Ionisation energy and electron affinity of sheets that contain sulfur

Calculations with rSCAN in GPAW 26.7.0 were carried out for 10 sheets that contain sulfur. The table lists the resulting ionisation energy and electron affinity. The geometries used were taken from prior relaxations with PBE+D3(BJ).

```
crystal             form  ionisation energy (eV)  electron affinity (eV)
WS2         single layer                   5.960                    3.92
Cu2WSe2S2       2 layers                   5.684                    4.27
MoS2            2 layers                   5.687                    4.38
MoSeS           2 layers                   6.060                    4.74
PtS2            2 layers                   5.816                    4.92
ZrHf3Se4S4      2 layers                   6.122                    5.30
ZrSeS           4 layers                   6.096                    5.33
VS2         single layer                   6.315                    5.85
HfSnS4          2 layers                   6.919                    6.30
ZrSnS4      single layer                   6.933                    6.34
```

A higher ionisation energy mostly went together with a larger electron affinity. The trend did not hold for WS2 compared with MoS2. Although WS2 had the higher ionisation energy (5.960 eV versus 5.687 eV), its electron affinity (3.92 eV) was smaller than that of MoS2 (4.38 eV). The ionisation energy was highest for ZrSnS4 (6.933 eV) and lowest for Cu2WSe2S2 (5.684 eV).